I ran RPBE calculations in SIESTA for 19 crystals of two elements, and the table below gives the density of states near the Fermi level, volume per atom and density that came out of them. The column with the mean atomic mass needs no calculation, as it is fixed by the formula.

```
crystal	structure	DOS within 0.2 eV of the Fermi level (states/eV per atom)	mean atomic mass (u)	volume per atom (Å³)	density (g/cm³)
PdPt3	Cu3Au type	1.87	172.91	15.77	18.2
SnBi	Cmce	0.57	163.84	31.94	8.5
Hf2Pd	I4/mmm	0.71	154.47	20.05	12.8
Ru3W2	R-3m	1.22	134.18	15.10	14.8
HfMo2	cubic Laves	0.54	123.46	18.46	11.1
Pd2Si	I4/mmm	0.44	80.31	16.09	8.3
IrO2	rutile	0.52	74.74	11.06	11.2
LaCo5	P6/mmm	1.64	72.26	14.88	8.1
MoP	WC type	0.41	63.46	14.77	7.1
TiGe	rock salt	0.33	60.25	18.33	5.5
NbC	rock salt	0.38	52.46	11.43	7.6
NbAl2	P6/mmm	0.63	48.96	16.65	4.9
NiSi	CsCl type	0.35	43.39	11.76	6.1
NbO2	P4_2/mnm	0.54	41.63	12.19	5.7
CuO	P4_2/mmc	0.57	39.77	11.72	5.6
CaSi	Cmcm	0.44	34.08	24.41	2.3
TiAl2	Cmmm	0.45	33.94	16.19	3.5
TiC	P6_3mc	0.12	29.94	12.22	4.1
SiC	Imm2	0.13	20.05	10.96	3.0
```

The density and the mean atomic mass broadly go together here, so that a higher density usually comes with a higher mean atomic mass. An example that does not follow the pattern is NiSi, whose density of 6.1 g/cm³ exceeds the 5.5 g/cm³ of TiGe, while the mean atomic mass of NiSi (43.39 u) is lower than that of TiGe (60.25 u). TiGe is the less dense of the two even though its atoms are heavier, because they take up more room, 18.33 Å³ per atom against 11.76 Å³ for NiSi. Since density is the mean atomic mass divided by the volume per atom, this accounts for it entirely. Ru3W2 is likewise out of line when set next to SnBi. It has the higher density of the two (14.8 g/cm³, against 8.5 g/cm³ for SnBi), while its mean atomic mass of 134.18 u is lower than the 163.84 u found for SnBi. Although the atoms of SnBi are heavier than those of Ru3W2, SnBi is less dense. The reason is the volume per atom: 31.94 Å³ for SnBi against 15.10 Å³ for Ru3W2. Density is mean atomic mass over volume per atom, so the extra room more than makes up for the heavier atoms. No crystal in the table has a density above that of PdPt3, which is 18.2 g/cm³, or below that of CaSi, which is 2.3 g/cm³. The 3 crystals that contain palladium have a mean density of 13.1 g/cm³, while the others average 6.8 g/cm³.

The volumes from RPBE are usually slightly larger than measured ones, and the densities correspondingly slightly too low.